**Crystals that contain selenium: formation energy and volume per atom**

For 8 crystals that contain selenium, the formation energy and volume per atom were calculated with PBE+D3(BJ), using VASP, and the results are collected in the table.

```
crystal	formation energy (eV/atom)	volume per atom (Å³)
HfTiSe2S2 (P2/m)	-1.38	21.14
W3MoSe8 (P6_3/mmc)	-0.59	19.84
GaIn2Se3 (Cm)	-0.49	27.64
GaAgSeO (Pmm2)	-0.35	19.44
ZnHgSe2 (P-6m2)	-0.18	26.40
Ga2Cu2Se3S (P3m1)	-0.18	20.48
SbAsTe2Se (P2_1/m)	-0.12	27.66
P6TeSe5 (P3m1)	0.07	19.86
```

In these data the volume per atom does not follow the formation energy in any evident way. No crystal here exceeds P6TeSe5 in formation energy, which reaches 0.07 eV/atom, and none falls below HfTiSe2S2, which comes to −1.38 eV/atom.